For 7 films with (11-20) faces, we calculated the band gap, surface energy and electron affinity with PBEsol, using GPAW. The results are collected in the table below.

```
crystal           crystal structure   film  band gap (eV)  surface energy (J/m²)  electron affinity (eV)
MgSnPbSe3(11-20)               P3m1  6.2 Å           0.29                  0.535                     4.2
AlIn2As3(11-20)                P3m1  6.3 Å           0.38                  0.640                     4.7
CdSnO3(11-20)                   R-3  5.5 Å           1.40                  1.100                     5.3
Zn2PI(11-20)                    R3m  6.0 Å           2.00                  0.370                     3.6
Zn4Te2SeS(11-20)               P3m1  6.1 Å           2.18                  0.299                     3.4
BeCdSeS(11-20)                  R3m  7.7 Å           2.25                  0.378                     3.8
Cd2TeS(11-20)                  P3m1  4.3 Å           2.31                  0.222                     3.5
```

A larger electron affinity is mostly accompanied by a higher surface energy in this set, though not in every case. An example that departs from the trend is Cd2TeS(11-20). Its electron affinity of 3.5 eV lies above the 3.4 eV of Zn4Te2SeS(11-20), yet its surface energy is lower: 0.222 J/m² against 0.299 J/m².